Computed values of shear modulus, Poisson's ratio, density and formation energy in crystals that contain lithium

Each row of the table is one of 6 crystals that contain lithium. The columns hold shear modulus, Poisson's ratio, density and formation energy. These were obtained from calculations with r2SCAN in GPAW.

```
crystal                shear modulus (GPa)  Poisson's ratio  density (g/cm³)  formation energy (eV/atom)
LiLuRhSb (F-43m)                        55           0.2824            9.626                     −0.9006
CsLiCl2 (P4/nmm)                         8           0.3234            3.077                     −2.1707
NaLiPtH4 (I-4m2)                        14           0.2998            4.815                     −0.4405
LiScRhSb (F-43m)                        59           0.2810            6.936                     −0.9437
LiAlGe (half-Heusler)                   57           0.1461            3.298                     −0.3464
LiNi2Sn (Heusler)                       29           0.3931            7.671                     −0.2137
```

Of all crystals in the table, LiNi2Sn has the highest Poisson's ratio, with 0.3931. LiAlGe has the lowest, with 0.1461. Sorting by shear modulus gives a rough picture of the Poisson's ratio. Crystals with a higher shear modulus mostly have a lower Poisson's ratio. The tendency does not hold for every pair. For LiScRhSb, the shear modulus is higher than for LiAlGe (59 GPa and 57 GPa), but the Poisson's ratio is higher (0.2810 and 0.1461).